### Formation energy and lattice parameter a for a set of crystals of space group P6_3/mmc that contain platinum

I run r2SCAN calculations in GPAW for 7 crystals of space group P6_3/mmc that contain platinum, and the table shows the resulting formation energy and lattice parameter a. The column with the mean atomic mass needs no calculation beyond the formula.

| crystal | mean atomic mass (u) | formation energy (eV/atom) | a (Å) |
|---|---|---|---|
| PtSb | 158 | -0.2226 | 4.55 |
| Pt2Ge | 154 | -0.2243 | 4.17 |
| Pt2Si | 139 | -0.4246 | 4.04 |
| PtB | 103 | 0.1946 | 3.91 |
| CoPtSi | 94 | -0.2886 | 3.97 |
| TiAlPt | 90 | -0.9693 | 4.41 |
| Cr3Pt | 88 | 0.2410 | 5.37 |

Between the lattice parameter a and the formation energy, this table shows no clear relation. Of all the crystals here, Cr3Pt comes out with the largest lattice parameter a (5.37 Å), while PtB has the smallest (3.91 Å).